# Change in volume per atom, distance to the site's neighbours, gap between filled and empty levels and substitution energy across a set of gallium-doped crystals

Using VASP with PBEsol, the change in volume per atom, distance to the site's neighbours, gap between filled and empty levels and substitution energy were calculated for 7 gallium-doped crystals, and the results are gathered in the table.

| crystal | crystal structure | defect | change in volume (%) | mean distance to neighbours (Å) | gap between filled and empty levels (eV) | substitution energy (eV) |
|---|---|---|---|---|---|---|
| Zn2SiO4 | I-42d | Ga-doped, cell of 28 atoms | 2.19 | 1.84 | 0.00 | 5.3 |
| YSc2N3 | Immm | Ga-doped, cell of 30 atoms | -0.56 | 2.31 | 0.13 | 4.4 |
| ScAlN2 | C2/m | Ga-doped, +1% biaxial strain in the (001) plane, cell of 32 atoms | 0.33 | 2.17 | 0.70 | 2.2 |
| Al5InN6 | Cm | Ga-doped, cell of 24 atoms | 0.66 | 1.98 | 2.37 | 1.7 |
| HfZn2SnO6 | R3 | Ga-doped, cell of 40 atoms | 0.65 | 1.94 | 0.00 | 0.7 |
| Ca2ZnN2 | I4/mmm | Ga-doped, cell of 25 atoms | -0.17 | 1.78 | 0.00 | 0.2 |
| In2S3 | P6_1 | Ga-doped, cell of 30 atoms | -1.54 | 2.44 | 1.66 | 0.0 |

The mean gap between filled and empty levels is 0.00 eV among the 3 crystals that contain zinc and 1.22 eV among the rest. The distance to the site's neighbours and the gap between filled and empty levels tend to rise together, with a larger distance to the site's neighbours generally accompanied by a larger gap between filled and empty levels. Still, there are departures from the trend, such as Ga-doped YSc2N3 and Ga-doped Al5InN6. Here Ga-doped YSc2N3 has the larger distance to the site's neighbours, at 2.31 Å against 1.98 Å, while its gap between filled and empty levels is smaller, at 0.13 eV against 2.37 eV. Defect energies are given for neutral defects, with atoms exchanged with the pure elements.